## Point defects in crystals that contain osmium: maximum shift of a host atom and outward shift of the neighbours

Calculated values of maximum shift of a host atom and outward shift of the neighbours for 9 point defects in crystals that contain osmium follow. Method: PBE. Program: VASP 6.6.1.

| crystal | crystal structure | defect | max. shift of a host atom (Å) | mean outward shift of neighbours (Å) |
|---|---|---|---|---|
| OsB2 | Pmmn | Os vacancy, cell of 23 atoms | 0.127 | -0.078 |
| HfOs | R-3m | Hf-on-Os antisite, +2% biaxial strain in the (111) plane, cell of 32 atoms | 0.071 | 0.067 |
| Nb3Os | Pm-3n | Os-on-Nb antisite, cell of 32 atoms | 0.038 | -0.019 |
| OsSi | P2_13 | Os vacancy, cell of 31 atoms | 0.212 | -0.188 |
| RuOsAs4 | P2/m | As vacancy (next to 1 As, 2 Os and 1 Ru), cell of 23 atoms | 0.295 | 0.165 |
| Li2IrOsO6 | R-3 | Ir-on-Os antisite, cell of 40 atoms | 0.110 | 0.038 |
| OsS2 | Pa-3 | Os-on-S antisite, cell of 24 atoms | 0.124 | 0.029 |
| OsP2 | Pnnm | Os-on-P antisite, cell of 24 atoms | 0.156 | 0.074 |
| CsOs2O6 | Fd-3m | Cs vacancy, cell of 35 atoms | 0.158 | 0.045 |

The outward shift of the neighbours is largest for the As vacancy in RuOsAs4 and smallest for the Os vacancy in OsSi, at 0.165 Å and -0.188 Å. No clear link between maximum shift of a host atom and outward shift of the neighbours appears here.